### Work function and net spin moment per atom for a set of films that contain lanthanum

The table below lists the work function and net spin moment per atom of 7 films that contain lanthanum. I calculate all values with PBEsol in GPAW.

```
crystal           crystal structure                     film  work function (eV)  net moment per atom (μB)
LaCo2P2(101)                 I4/mmm                   10.6 Å                 4.5                       0.0
La2MnAl3Ga3(111)                  –  10 Å, Al at the surface                 4.0                       0.2
La3Ce2(0001)                      –  15 Å, Ce at the surface                 3.3                       0.4
LaMnRuSi2(100)                I-4m2                    6.1 Å                 3.9                       0.6
LaMnSi(100)                  P4/nmm                   10.0 Å                 2.9                       0.6
LaFe2BiP(101)                     –   7 Å, Bi at the surface                 4.4                       0.7
LaMn2Ge2(101)                I4/mmm                    7.5 Å                 4.4                       1.0
```

Between the work function and the net spin moment per atom, this table shows no clear relation. The work function is largest for LaCo2P2(101), at 4.5 eV, and smallest for LaMnSi(100), at 2.9 eV.